## Calculated work function, surface energy and density of states near the Fermi level of films that contain nitrogen

We consider 9 films that contain nitrogen. For each of them, work function, surface energy and density of states near the Fermi level were calculated with PBEsol, using VASP.

| crystal | crystal structure | film | work function (eV) | surface energy (J/m²) | DOS within 0.2 eV of the Fermi level (states/eV per atom) |
|---|---|---|---|---|---|
| Sc2CuGeN4(11-20) | P-6m2 | 5.1 Å | 4.12 | 1.17 | 0.31 |
| Hf2NbN3(001) | Cmcm | 6.7 Å | 2.46 | 1.69 | 0.43 |
| Hf2CN(010) | Pmmn | 9.1 Å | 2.90 | 1.81 | 0.15 |
| HfMoN2(11-20) | P-6m2 | 4.4 Å | 3.95 | 2.59 | 0.67 |
| TiMoN(110) | Imma | 4.5 Å | 3.70 | 2.94 | 0.97 |
| Ti3CN2(001) | Immm | 4.5 Å | 3.22 | 3.09 | 0.31 |
| HfNbCN(11-20) | R3m | 7.9 Å | 3.49 | 3.22 | 0.42 |
| NbW2CN2(100) | C2 | 12.1 Å | 3.74 | 3.38 | 0.35 |
| TaN(10-10) | P-62m | 15.0 Å | 3.92 | 3.70 | 0.36 |

The density of states near the Fermi level ranges from 0.15 states/eV per atom for Hf2CN(010) to 0.97 states/eV per atom for TiMoN(110). So TiMoN(110) has the highest value, and Hf2CN(010) has the lowest. Now we compare the work function with the density of states near the Fermi level. In this table, no clear relation between them can be seen. The mean density of states near the Fermi level depends on the group. It is 0.31 states/eV per atom for the 4 crystals that contain carbon. It is 0.55 states/eV per atom for those that do not.